The bulk modulus, minimum optical phonon frequency, Debye temperature and formation energy of crystals that contain titanium from calculation

For each of 9 crystals that contain titanium, the table gives the bulk modulus, minimum optical phonon frequency, Debye temperature and formation energy as calculated with PET-MAD-S 1.6 in UPET 0.3.1.

```
crystal	structure	bulk modulus (GPa)	min. optical phonon at Γ (cm⁻¹)	elastic Debye temperature (K)	formation energy (eV/atom)
Ti2NbN3	I4/mmm	267	-35.8	672.52	-1.703
Ti2TaVSi8	C222	150	167.5	652.41	-0.495
TiTaAl4	Amm2	116	167.2	486.28	-0.387
TiTa3C2	C2/m	220	121.2	423.08	-0.759
TiNbMo2Si4	Pmm2	167	105.3	467.86	-0.295
Ti2TaNbN4	P2/m	265	-226.6	585.65	-1.553
Ti3CN2	C2/m	255	212.3	876.72	-1.716
TiNbSi2Ge2	F222	139	125.1	548.14	-0.439
Ti4AlSi3	I4/mmm	127	92.3	409.90	-0.532
```

The bulk modulus is highest for Ti2NbN3 (267 GPa) and lowest for TiTaAl4 (116 GPa). The formation energy and the bulk modulus tend to move in opposite directions in this set. The tendency does not hold for TiNbMo2Si4 and Ti4AlSi3. With -0.295 eV/atom against -0.532 eV/atom, TiNbMo2Si4 has the higher formation energy, but its bulk modulus, 167 GPa, is higher than that of Ti4AlSi3, 127 GPa. For the crystals that contain nitrogen, 3 in all, the mean bulk modulus comes to 262 GPa, against 153 GPa for the remaining ones. In the phonon table, I list imaginary frequencies as negative numbers. A negative entry therefore means that the structure is not stable in this form.